The mean nearest-neighbour distance, Fermi velocity and density of the 9 crystals of space group R3m in the following table are calculated values, obtained with rev-vdW-DF2 as implemented in VASP 6.6.1. The column of mean atomic masses is taken from the formulas and does not come from the calculations.

| crystal | mean nearest-neighbour distance (Å) | mean atomic mass (u) | mean Fermi velocity (×10⁵ m/s) | density (g/cm³) |
|---|---|---|---|---|
| InSbAsP | 2.64 | 86 | 4.416 | 4.69 |
| MnInPCl | 2.56 | 59 | 2.803 | 4.90 |
| MgRuAs2 | 2.41 | 69 | 3.334 | 4.87 |
| MnPtTeS | 2.37 | 102 | 3.976 | 7.90 |
| Ta2GaC | 2.33 | 111 | 5.364 | 12.98 |
| CdSiP2 | 2.31 | 51 | 3.412 | 3.80 |
| NiPtS2 | 2.25 | 79 | 4.784 | 8.12 |
| MoGeSnC | 2.24 | 75 | 3.811 | 6.87 |
| GePbSeC | 2.22 | 93 | 7.626 | 7.70 |

The density and the mean atomic mass tend to rise together: where the density is higher, the mean atomic mass is mostly higher too. This is not without exceptions. MnInPCl, whose density of 4.90 g/cm³ is higher than that of InSbAsP (4.69 g/cm³), has a mean atomic mass of 59 u, which is lower than the 86 u of InSbAsP. With a volume per atom of 30.32 Å³, against 20.02 Å³ for MnInPCl, InSbAsP ends up less dense even though its atoms are heavier. Density equals mean atomic mass divided by volume per atom, and here the volume wins. The density is highest for Ta2GaC, at 12.98 g/cm³, and lowest for CdSiP2, at 3.80 g/cm³. The 3 crystals that contain phosphorus have a mean density of 4.46 g/cm³, while the remaining ones average 8.07 g/cm³.